## Computed densities of states near the Fermi level for crystals of space group I4/mmm

This report covers 9 crystals of space group I4/mmm. Their densities of states near the Fermi level were obtained from PBEsol calculations carried out in FLEUR and are given in the following table. The geometries were not relaxed in the present calculations. They had been relaxed earlier with PBE. The mean atomic mass is included for reference. It is obtained from the formula and does not depend on the calculations.

```
crystal   DOS within 0.2 eV of the Fermi level (states/eV per atom)  mean atomic mass (u)
LiAu2Sb2                                                      0.281                128.88
Sc2BC2                                                        0.382                 24.95
AlGa3                                                         0.416                 59.04
CaCo2Ge2                                                      0.469                 60.64
CsHf2P2                                                       0.486                110.37
ZnPb3                                                         0.544                171.74
MnNi4Cu3                                                      0.978                 60.04
Ni5Cu3                                                        1.300                 60.51
SmGa2Pd2                                                      2.336                100.53
```

A comparison of density of states near the Fermi level and mean atomic mass across the table reveals no clear trend. Of the crystals in the table, SmGa2Pd2 has the highest density of states near the Fermi level, at 2.336 states/eV per atom, and LiAu2Sb2 the lowest, at 0.281 states/eV per atom.